This table covers 12 crystals of space group Immm that contain silicon. It gives their mean nearest-neighbour distance, density of states near the Fermi level, formation energy and density, calculated with PBEsol. The program was VASP.

| crystal | mean nearest-neighbour distance (Å) | DOS within 0.2 eV of the Fermi level (states/eV per atom) | formation energy (eV/atom) | density (g/cm³) |
|---|---|---|---|---|
| EuZnSi | 2.645 | 1.703 | -0.553 | 6.62 |
| Ti2NiSi6 | 2.448 | 0.573 | -0.351 | 3.97 |
| Nb2CuSi2 | 2.445 | 0.450 | -0.578 | 7.08 |
| Al3Si2 | 2.637 | 0.417 | 0.129 | 2.99 |
| Hf2Nb2SiN5 | 2.113 | 0.360 | -1.241 | 10.25 |
| NiRu2Si6 | 2.328 | 0.350 | -0.438 | 5.67 |
| Co2IrSi6 | 2.320 | 0.332 | -0.568 | 6.61 |
| CoRu2Si6 | 2.301 | 0.321 | -0.472 | 5.75 |
| Sr3Al2Si2 | 2.857 | 0.309 | -0.419 | 3.26 |
| NiPt2Si6 | 2.377 | 0.271 | -0.474 | 7.61 |
| Ni2IrSi6 | 2.342 | 0.157 | -0.522 | 6.43 |
| WMo2Si6 | 2.589 | 0.084 | -0.553 | 7.54 |

Of all entries, Hf2Nb2SiN5 has the highest density: 10.25 g/cm³. At the other end is Al3Si2, with 2.99 g/cm³. In most cases a higher density goes with a lower formation energy. This is a tendency, not a law. An exception: NiPt2Si6 has a higher density than Co2IrSi6 (7.61 g/cm³ against 6.61 g/cm³). Its formation energy is higher all the same (-0.474 eV/atom against -0.568 eV/atom).